**Crystals that contain aluminium: calculated minimum direct gaps**

We calculated the minimum direct gaps of 12 crystals that contain aluminium with PBEsol+SOC in VASP, and the table collects the results. A relaxation with r2SCAN preceded these calculations and fixed the structures. The mean atomic mass is not a result of the calculations. It follows from the formula.

```
crystal       structure  minimum direct gap (eV)  mean atomic mass (u)
AlAs        zinc blende                      1.8                 50.95
AlS                Pnnm                      1.8                 29.52
AlInP2           Pmn2_1                      1.4                 50.94
Al3InAs2P2         Pmm2                      1.2                 50.94
AlInAs2           P-4m2                      0.5                 72.91
AlN            wurtzite                      4.2                 20.49
Na2Al2SeS3           C2                      3.2                 34.39
Al2Ag2SeS3           C2                      1.6                 55.61
Ba2TaAlO6         Fm-3m                      3.5                 57.86
AlBP2            Pmn2_1                      0.6                 24.93
Al2Au2SeS3           C2                      2.0                 77.88
AlGeP              P3m1                      0.9                 43.53
```

Of all entries, AlN has the largest minimum direct gap (4.2 eV) and AlInAs2 has the smallest (0.5 eV). Knowing the minimum direct gap of a crystal in this table says little about its mean atomic mass. The 4 crystals that contain phosphorus have a mean minimum direct gap of 1.0 eV, the others one of 2.3 eV.